The table lists band gap and electron affinity for 9 films with (001) faces. All values were calculated with PBEsol in CP2K.

```
crystal         crystal structure                    film  band gap (eV)  electron affinity (eV)
LaTaO4(001)                P2_1/c                   7.6 Å            4.0                     1.7
TaAlO4(001)                  C2/m                  12.3 Å            3.9                     3.1
HfO2(001)                       –  8 Å, Hf at the surface            3.3                     1.9
NaLiV2O6(001)                C2/c                   5.4 Å            3.2                     4.0
Zr2Hf3O10(001)                  –  8 Å, Zr at the surface            3.1                     2.0
Sr2TiO4(001)               I4/mmm                  18.8 Å            2.0                     2.1
LiInO2(001)              I4_1/amd                   9.3 Å            1.0                     4.2
Ge(001)                   diamond        15.6 Å, H-capped            0.5                     4.1
Hf3W2O10(001)                   –   8 Å, W at the surface            0.2                     3.6
```

Of all entries, LaTaO4(001) has the largest band gap (4.0 eV). Hf3W2O10(001) has the smallest (0.2 eV). On the whole, the electron affinity drops as the band gap rises. One exception involves TaAlO4(001) and Zr2Hf3O10(001). Of the two, TaAlO4(001) has the larger band gap, 3.9 eV to 3.1 eV. Its electron affinity, at 3.1 eV, is larger than the 2.0 eV of Zr2Hf3O10(001). NaLiV2O6(001) likewise runs against the tendency when compared with Sr2TiO4(001). The band gap of NaLiV2O6(001) is 3.2 eV, which is larger than the 2.0 eV of Sr2TiO4(001). Its electron affinity, however, is 4.0 eV and thus larger than 2.1 eV.